# On the band gap, surface energy and electron affinity of films that contain zinc

Calculations with r2SCAN in the unnamed code provide the band gap, surface energy and electron affinity of the 18 films that contain zinc gathered in the table below.

| crystal | crystal structure | film | band gap (eV) | surface energy (J/m²) | electron affinity (eV) |
|---|---|---|---|---|---|
| MgZnO2(010) | C2/m | 6.0 Å | 1.5 | 1.992 | 3.511 |
| TiZnO3(010) | Pna2_1 | 10.2 Å | 3.0 | 1.317 | 3.935 |
| MgZn3O4(11-20) | R3m | 4.8 Å | 2.2 | 1.274 | 3.579 |
| Mg2ZnCdSe4(100) | I-42m | 14.8 Å | 0.9 | 1.138 | 5.343 |
| MgZn2O3(010) | Cmc2_1 | 17.0 Å | 2.1 | 1.129 | 4.260 |
| MgZn3Cd2O6(10-10) | P31m | 5.1 Å | 1.8 | 1.025 | 4.037 |
| LaZnPO(101) | P4/nmm | 10.9 Å | 1.3 | 0.885 | 1.570 |
| MgZn2P2(11-20) | P-3m1 | 7.8 Å | 1.4 | 0.858 | 3.430 |
| ZnSnAsP(010) | Cc | 8.1 Å | 0.8 | 0.724 | 4.424 |
| ZnP2(100) | Pna2_1 | 9.2 Å | 1.5 | 0.614 | 3.601 |
| ZnS(11-20) | wurtzite | 5.8 Å | 3.3 | 0.537 | 3.171 |
| MgZnSe2(11-20) | P3m1 | 8.3 Å | 3.0 | 0.417 | 3.318 |
| ZnTe(11-20) | P6_422 | 11.4 Å | 0.8 | 0.388 | 4.277 |
| Zn2CuAs2O8(001) | P-1 | 12.6 Å | 1.7 | 0.379 | 6.067 |
| K4ZnP2(11-20) | R-3m | 8.4 Å | 0.6 | 0.361 | 2.203 |
| MnZn4Se5(11-20) | R3m | 4.1 Å | 2.0 | 0.356 | 3.631 |
| MgZn2Te3(100) | Imm2 | 8.7 Å | 2.6 | 0.322 | 3.061 |
| ZnCdTe2(010) | Cm | 6.6 Å | 2.0 | 0.300 | 3.469 |

The largest electron affinity in the table belongs to Zn2CuAs2O8(001) and the smallest to LaZnPO(101), the two values being 6.067 eV and 1.570 eV. If one sets the electron affinity against the surface energy, no consistent pattern emerges for these crystals. Among the 5 crystals that contain phosphorus, the electron affinity is 3.046 eV on average, while the remaining crystals give a mean of 3.974 eV.